Calculated Grüneisen parameter, linear thermal expansion coefficient at 300 K, heat capacity at 300 K and Fermi velocity for crystals with the fcc structure

For 6 crystals with the fcc structure, Grüneisen parameter, linear thermal expansion coefficient at 300 K, heat capacity at 300 K and Fermi velocity were calculated with r2SCAN using VASP and are tabulated below.

```
crystal  Grüneisen parameter at 300 K  linear thermal expansion at 300 K (×10⁻⁶/K)  isobaric heat capacity at 300 K (J/(K·mol of atoms))  mean Fermi velocity (×10⁵ m/s)
Au                               3.54                                        17.97                                                    26                           14.23
Rh                               2.37                                         8.19                                                    25                            6.41
Ru                               2.71                                         8.05                                                    25                            7.07
Pb                               3.05                                        30.64                                                    27                           14.47
Cu                               2.03                                        14.34                                                    24                           11.52
Mn                               2.15                                         8.83                                                    24                            4.31
```

In most cases a crystal with a larger linear thermal expansion coefficient at 300 K also has a higher Fermi velocity. The trend does not hold for Mn and Ru. Mn has the larger linear thermal expansion coefficient at 300 K, 8.83 ×10⁻⁶/K against 8.05 ×10⁻⁶/K, but its Fermi velocity is lower, 4.31 ×10⁵ m/s against 7.07 ×10⁵ m/s. The highest Fermi velocity belongs to Pb, at 14.47 ×10⁵ m/s. The lowest Fermi velocity belongs to Mn, at 4.31 ×10⁵ m/s.